## Crystals of three elements: minimum direct gap and effective electron mass

Calculations with LDA (VWN) in FLEUR MaX-R8.1 gave the minimum direct gap and effective electron mass shown here. The set covers 8 crystals of three elements. The input structures had been relaxed with rVV10 first.

| crystal | structure | minimum direct gap (eV) | electron mass (mₑ) |
|---|---|---|---|
| Sc2Ge2Se5 | P-3m1 | 0.76 | 0.222 |
| Sc2PbTe4 | R-3m | 0.94 | 1.535 |
| Sc2Ge2S5 | P-3m1 | 0.95 | 0.348 |
| Sc2GeTe4 | R-3m | 1.02 | 1.152 |
| Mo2SeS3 | P3m1 | 1.15 | 0.661 |
| GeSnS2 | Pmn2_1 | 1.18 | 0.351 |
| In2ICl | Amm2 | 1.21 | 0.250 |
| AlBN2 | P-6m2 | 2.35 | 0.814 |

In this set, the effective electron mass does not follow the minimum direct gap.